Table of volume per atom and formation energy for crystals of space group Fm-3m

Each row gives volume per atom and formation energy for one of 17 crystals of space group Fm-3m. The numbers were calculated with r2SCAN, using the unnamed plane-wave code.

\begin{tabular}{lrr}
\hline
crystal & volume per atom (Å³) & formation energy (eV/atom) \\
\hline
Cs2ZrF6 & 21.890 & -3.663 \\
Cs2LiLaF6 & 18.084 & -3.540 \\
SrCaZr2O6 & 14.088 & -3.472 \\
Sr2TaAlO6 & 11.804 & -3.373 \\
BaSrNb2O6 & 13.481 & -3.100 \\
SrMgTi2O6 & 11.496 & -3.099 \\
KLiTa2O6 & 12.429 & -2.848 \\
Ca2SiGeO6 & 9.729 & -2.751 \\
Sr2SiGeO6 & 10.367 & -2.720 \\
Ba2SiGeO6 & 11.427 & -2.522 \\
Rb2ZrCl6 & 29.619 & -2.286 \\
K2TaAsO6 & 11.361 & -2.175 \\
LiInW2O6 & 12.060 & -1.917 \\
Ca6BiSbN2 & 23.041 & -1.257 \\
LiTl2SbI6 & 40.804 & -0.783 \\
Nb3Ru & 16.633 & -0.236 \\
AlRu7 & 13.598 & 0.023 \\
\hline
\end{tabular}

The highest formation energy in the table belongs to AlRu7, at 0.023 eV/atom. The lowest belongs to Cs2ZrF6, at -3.663 eV/atom. In these crystals, formation energy and volume per atom do not appear to be related in any clear way. Along Ca2SiGeO6 -2.751 eV/atom, Sr2SiGeO6 -2.720 eV/atom, Ba2SiGeO6 -2.522 eV/atom, every step down the group gives a higher value of formation energy. Averaged over the 5 crystals that contain strontium, the formation energy is -3.153 eV/atom. For the rest it is -1.996 eV/atom.